Minimum optical phonon frequency, elastic constant C11 and bulk modulus of crystals of four elements

Each row is one of 14 crystals of four elements, with its minimum optical phonon frequency, elastic constant C11 and bulk modulus as calculated with MACE-MPA-0 in MACE.

```
crystal     structure  min. optical phonon at Γ (cm⁻¹)  C11 (GPa)  bulk modulus (GPa)
Be2GeSnBi4        I-4                               37      55.17               42.62
Sc2CuAgO4       P-6m2                               37     192.64              123.94
ScTaZnRe        F-43m                              125     233.61              171.06
Cd2SiSnO6       Fm-3m                             -275     285.24              187.93
Zn4TeSeS2        P3m1                               37      85.13               54.38
YGaIn2O6        P-6m2                               64     219.84              146.10
HfTi2Pb3O9       P4mm                               14     181.07               69.44
Rb4CoAuC4       P-3m1                               48      31.18               29.58
BaAlCdSi2        P3m1                               67      73.44               44.36
La2CuAgSi2      P-6m2                               66     123.51               59.38
Sc2AlGa3N6       P31m                              140     244.80              144.27
Sr2CdOsO6       Fm-3m                             -189     202.06              118.68
Li4In2CoAu        R3m                               58      97.92               52.20
Sr2TiNbO6       Fm-3m                              -94     313.57              169.36
```

Knowing the elastic constant C11 of one of these crystals wouldn't let us guess its minimum optical phonon frequency with any confidence. Of all the crystals here, Sc2AlGa3N6 gives the highest minimum optical phonon frequency, 140 cm⁻¹, and Cd2SiSnO6 the lowest minimum optical phonon frequency, -275 cm⁻¹.

If a phonon frequency in the table has a minus sign, that's the convention for an imaginary frequency. And an imaginary frequency is the sign that the crystal isn't stable in this form.